Calculated band gap and electronic permittivity of crystals of three elements

The table lists the band gap and electronic permittivity of 8 crystals of three elements, calculated with AM05 in VASP 6.6.1. The geometries come from an earlier relaxation with r2SCAN. The calculations do not provide the mean atomic mass. It is obtained from the formula of each crystal.

| crystal | band gap (eV) | electronic relative permittivity | mean atomic mass (u) |
|---|---|---|---|
| CaMg3C8 (Immm) | 1.93 | 4.010 | 17.4 |
| Ca3MgC8 (Immm) | 1.81 | 3.800 | 20.1 |
| TiSiO4 (F-43m) | 4.05 | 2.599 | 23.3 |
| ScAlO3 (R3c) | 4.68 | 4.228 | 24.0 |
| Si5SnN8 (Pm) | 3.06 | 4.544 | 26.5 |
| Ge2N2O (Cmc2_1) | 2.97 | 3.978 | 37.9 |
| SrSnO3 (Imma) | 1.91 | 4.260 | 50.9 |
| AlBiO3 (R3c) | 2.92 | 5.947 | 56.8 |

Across the table, the electronic permittivity spans from 2.599 for TiSiO4 up to 5.947 for AlBiO3. In most cases, the crystals with the higher electronic permittivity also have the higher mean atomic mass. The tendency does not hold for CaMg3C8 and TiSiO4. Although CaMg3C8 has a higher electronic permittivity, 4.010 compared with 2.599, its mean atomic mass of 17.4 u is lower than the 23.3 u of TiSiO4. The same kind of deviation occurs for ScAlO3 and Ge2N2O. ScAlO3 shows the higher electronic permittivity of the two, 4.228 compared with 3.978. Its mean atomic mass is still lower than that of Ge2N2O, 24.0 u compared with 37.9 u. CaMg3C8 and Ge2N2O have nearly the same electronic permittivity, 4.010 and 3.978, but their mean atomic mass differs clearly, 17.4 u against 37.9 u.

Band gaps calculated with AM05 are usually smaller than measured ones.